### Table of surface energy, mean nearest-neighbour distance and minimum direct gap for films with (11-20) faces

Here you find calculated surface energy, mean nearest-neighbour distance and minimum direct gap for 8 films with (11-20) faces. The method is r2SCAN+rVV10, and the program is the unnamed code.

\begin{tabular}{lrrrrr}
\hline
crystal & crystal structure & film & surface energy (J/m²) & mean nearest-neighbour distance (Å) & minimum direct gap (eV) \\
\hline
Pb5Te3Se2(11-20) & R-3m & 4.5 Å & 0.340 & 2.926 & 1.54 \\
BaMg2As2(11-20) & P-3m1 & 11.2 Å & 0.872 & 2.766 & 1.51 \\
MgZn2Te3(11-20) & P3m1 & 8.9 Å & 0.419 & 2.622 & 2.53 \\
CdPbSeS(11-20) & R3m & 4.2 Å & 0.386 & 2.575 & 1.96 \\
SrCaCu2P2(11-20) & P-3m1 & 4.0 Å & 1.202 & 2.420 & 1.16 \\
ZnMoN2(11-20) & P6\_3/mmc & 4.3 Å & 2.914 & 1.886 & 0.45 \\
LiTaO3(11-20) & R3c & 5.2 Å & 1.389 & 1.859 & 4.43 \\
SiC2(11-20) & P3m1 & 8.8 Å & 2.560 & 1.664 & 0.30 \\
\hline
\end{tabular}

ZnMoN2(11-20) has the highest surface energy in the table, with 2.914 J/m². Pb5Te3Se2(11-20) has the lowest surface energy, with 0.340 J/m². Compare the mean nearest-neighbour distance and surface energy columns. Mostly, where the mean nearest-neighbour distance is larger, the surface energy is lower. The trend is not strict. For BaMg2As2(11-20) the mean nearest-neighbour distance is 2.766 Å, for CdPbSeS(11-20) it is 2.575 Å. So BaMg2As2(11-20) has the larger mean nearest-neighbour distance. But the surface energy of BaMg2As2(11-20) (0.872 J/m²) is higher than that of CdPbSeS(11-20) (0.386 J/m²). Similar mean nearest-neighbour distance does not mean similar surface energy. ZnMoN2(11-20) has 1.886 Å and LiTaO3(11-20) has 1.859 Å. But the surface energy is 2.914 J/m² for ZnMoN2(11-20) and 1.389 J/m² for LiTaO3(11-20).